Overview of crystals of space group R3m with calculated density and volume per atom

The table lists the density and volume per atom of 14 crystals of space group R3m, calculated with PBE in the unnamed plane-wave code. We take the mean atomic mass from the formula, not from the calculations.

\begin{tabular}{lrrr}
\hline
crystal & density (g/cm³) & mean atomic mass (u) & volume per atom (Å³) \\
\hline
Cd5Se3S2 & 5.08 & 86.31 & 28.2 \\
RbBr & 2.33 & 82.69 & 59.1 \\
CdAgBr3 & 3.41 & 92.00 & 44.8 \\
CuCl & 4.12 & 49.50 & 19.9 \\
CdSe & 5.34 & 95.69 & 29.7 \\
Al3Si2N3 & 2.86 & 22.39 & 13.0 \\
GeTe & 5.90 & 100.11 & 28.2 \\
NaH & 1.21 & 12.00 & 16.4 \\
LiH2 & 0.65 & 2.99 & 7.6 \\
Ti2S & 4.40 & 42.60 & 16.1 \\
ZrSi7 & 3.69 & 35.98 & 16.2 \\
MgI2 & 3.91 & 92.70 & 39.4 \\
GeSnP6 & 3.90 & 47.15 & 20.1 \\
WH3Cl4 & 2.94 & 41.08 & 23.2 \\
\hline
\end{tabular}

A higher mean atomic mass tends to go with a higher density in this table. The tendency does not hold between CdAgBr3 and Ti2S: the mean atomic mass is 92.00 u for CdAgBr3 and 42.60 u for Ti2S, but the density is 3.41 g/cm³ for CdAgBr3 and 4.40 g/cm³ for Ti2S, so CdAgBr3 has the lower density.

Density equals the mean atomic mass over the volume per atom. For CdAgBr3 the volume per atom is 44.8 Å³, for Ti2S it is 16.1 Å³, and this gap is large enough that CdAgBr3 ends up less dense despite its heavier atoms. Another exception involves RbBr and ZrSi7. The mean atomic mass of RbBr is higher than that of ZrSi7, at 82.69 u versus 35.98 u, but its density of 2.33 g/cm³ is lower than the 3.69 g/cm³ of ZrSi7. RbBr is less dense than ZrSi7 even though its atoms are heavier on average. They occupy more space (59.1 Å³ per atom against 16.2 Å³), and that explains the result. The density ranges from 0.65 g/cm³ for LiH2 to 5.90 g/cm³ for GeTe.